Listed here are the density of states near the Fermi level and maximum atomic spin moment of 10 films with (001) faces. All values were obtained from PBE calculations run in FLEUR MaX-R8.1. All structures were relaxed with PBEsol before these calculations were carried out.

<table>
<tr><th>crystal</th><th>crystal structure</th><th>film</th><th>DOS within 0.2 eV of the Fermi level (states/eV per atom)</th><th>max. spin moment of an atom (μB)</th></tr>
<tr><td>CoCu2(001)</td><td>I4/mmm</td><td>22.0 Å</td><td>0.821</td><td>1.6</td></tr>
<tr><td>Co2PdRh(001)</td><td>–</td><td>9 Å, Rh at the surface</td><td>1.221</td><td>2.0</td></tr>
<tr><td>CoPd(001)</td><td>–</td><td>9 Å, Pd at the surface</td><td>1.230</td><td>2.0</td></tr>
<tr><td>Fe(001)</td><td>bcc</td><td>7.2 Å</td><td>1.197</td><td>2.9</td></tr>
<tr><td>AlCo3(001)</td><td>–</td><td>8 Å, Al at the surface</td><td>1.142</td><td>1.6</td></tr>
<tr><td>Sm2Y(001)</td><td>–</td><td>8 Å, Sm at the surface</td><td>5.697</td><td>5.9</td></tr>
<tr><td>Co(001)</td><td>–</td><td>9 Å, Co at the surface</td><td>1.126</td><td>1.9</td></tr>
<tr><td>Ni(001)</td><td>fcc</td><td>6.9 Å</td><td>1.730</td><td>0.7</td></tr>
<tr><td>MnAu2(001)</td><td>I4/mmm</td><td>13.0 Å</td><td>0.501</td><td>4.0</td></tr>
<tr><td>Co3Ru2(001)</td><td>–</td><td>9 Å, Ru at the surface</td><td>1.394</td><td>1.7</td></tr>
</table>

The largest maximum atomic spin moment in the table is found for Sm2Y(001) (5.9 μB), and the smallest maximum atomic spin moment for Ni(001) (0.7 μB). No clear relation between maximum atomic spin moment and density of states near the Fermi level is seen in this table. When only the 6 crystals that contain cobalt are considered, the mean maximum atomic spin moment is 1.8 μB. The rest average 3.4 μB.